The table lists the maximum atomic spin moment and gap between filled and empty levels of 7 point defects in crystals that contain fluorine, calculated with r2SCAN+rVV10 in the unnamed plane-wave code. All calculations used structures previously relaxed with r2SCAN.

\begin{tabular}{lrrrr}
\hline
crystal & crystal structure & defect & max. spin moment of an atom (μB) & gap between filled and empty levels (eV) \\
\hline
MnF2 & P4\_2/mnm & Ga-doped, cell of 24 atoms & 4.22 & 0.14 \\
Cr2F5 & C2/c & Cu interstitial, cell of 29 atoms & 3.06 & 0.02 \\
Cs2PtCl3F3 & Fmm2 & Cl vacancy (site 2 of 2), cell of 35 atoms & 0.41 & 1.73 \\
LaLuF6 & P2/m & Hf-doped, cell of 32 atoms & 0.35 & 0.47 \\
ThNa2F6 & P-62m & Na vacancy, cell of 26 atoms & 0.10 & 0.00 \\
LiF & rock salt & Li vacancy, cell of 31 atoms & 0.09 & 0.00 \\
ZnF2 & Pbcn & F vacancy, cell of 23 atoms & 0.06 & 0.00 \\
\hline
\end{tabular}

In general, a larger maximum atomic spin moment went together with a larger gap between filled and empty levels, although not in every case. The tendency did not hold for Ga-doped MnF2 compared with the Cl vacancy in Cs2PtCl3F3: with a larger maximum atomic spin moment (4.22 μB against 0.41 μB), Ga-doped MnF2 had a smaller gap between filled and empty levels, 0.14 eV against 1.73 eV. A further exception was found for the Cu interstitial in Cr2F5 and Hf-doped LaLuF6: the Cu interstitial in Cr2F5 had the larger maximum atomic spin moment (3.06 μB against 0.35 μB), yet its gap between filled and empty levels of 0.02 eV was smaller than the 0.47 eV of Hf-doped LaLuF6.